Crystals that contain sulfur: effective electron mass and band gap

Using VASP at the mBJ level, we have calculated the effective electron mass and band gap of 10 crystals that contain sulfur, and the table below sets them side by side. Before these calculations were made, the crystal structures had been relaxed with a different method, PBE. Unlike the other columns, the mean atomic mass is not calculated but simply read off from the formula.

```
crystal      structure  mean atomic mass (u)  electron mass (mₑ)  band gap (eV)
SnPbTeS            R3m                   121                0.18            0.7
RbHf2AlS4O2       Cmmm                    63                0.35            1.4
Cd5TeSe2S2       I-4m2                    91                0.19            1.7
AgPS3             C2/m                    47                1.67            2.0
Zn5HgS6           P3m1                    60                0.35            2.1
Si2TeS3             C2                    47                0.63            2.8
Be2Cd3S5           R3m                    52                0.31            2.8
Mg5Cd3Se3S5         Cm                    53                0.30            3.1
NaAgH2S2          Pccm                    33                0.49            3.8
Na2SO4            Fddd                    20                0.65            9.2
```

The table suggests that the mean atomic mass generally runs against the effective electron mass: crystals whose effective electron mass is larger mostly have a mean atomic mass that is lower. The tendency does not hold for RbHf2AlS4O2 and Mg5Cd3Se3S5. With a larger effective electron mass (0.35 mₑ against 0.30 mₑ), RbHf2AlS4O2 still has a higher mean atomic mass (63 u against 53 u). In the table, AgPS3 has the largest effective electron mass and SnPbTeS the smallest, with values of 1.67 mₑ and 0.18 mₑ respectively.